Lattice parameter a and shear modulus, calculated for crystals of the CsCl type that contain cadmium

The table gives lattice parameter a and shear modulus for 6 crystals of the CsCl type that contain cadmium, calculated with PET-OMAD-S in UPET 0.3.1. Mean atomic mass needs no calculation and is derived from the formula.

```
crystal  a (Å)  mean atomic mass (u)  shear modulus (GPa)
BaCd     4.152                 124.9                 13.1
SrCd     3.967                 100.0                 17.3
CaCd     3.767                  76.2                 19.8
YCd      3.689                 100.7                 24.0
ScCd     3.484                  78.7                 29.8
CdAg     3.308                 110.1                 16.3
```

Broadly, mean atomic mass falls as shear modulus rises. An exception is YCd. Its shear modulus, 24.0 GPa, is higher than that of SrCd, 17.3 GPa, but its mean atomic mass, 100.7 u, is higher than the 100.0 u of SrCd. The shear modulus is highest for ScCd and lowest for BaCd. The shear modulus falls at every step of CaCd 19.8 GPa, SrCd 17.3 GPa, BaCd 13.1 GPa, where a single element is replaced by the next one down its group.